### Calculated elastic constant C11, mean nearest-neighbour distance and transverse speed of sound of crystals that contain palladium

The following table covers 8 crystals that contain palladium. The elastic constant C11, mean nearest-neighbour distance and transverse speed of sound given there were calculated in CP2K with PBE.

```
crystal     structure  C11 (GPa)  mean nearest-neighbour distance (Å)  transverse speed of sound (km/s)
LiPd        CsCl type         97                                 2.60                             2.058
YPdBi    half-Heusler        126                                 2.93                             2.087
CaPd2     cubic Laves        128                                 2.91                             2.282
PdS          P4_2/mmc        137                                 2.36                             1.867
HgPd3      Cu3Au type        164                                 2.87                             1.607
Au3Pd      Cu3Au type        172                                 2.90                             1.248
Cu3Pd      Cu3Au type        188                                 2.64                             2.277
ScPd3      Cu3Au type        200                                 2.84                             2.576
```

Across these crystals, the elastic constant C11 and the transverse speed of sound vary without any clear relation to each other. In the table, ScPd3 has the highest elastic constant C11 and LiPd the lowest elastic constant C11, with values of 200 GPa and 97 GPa respectively.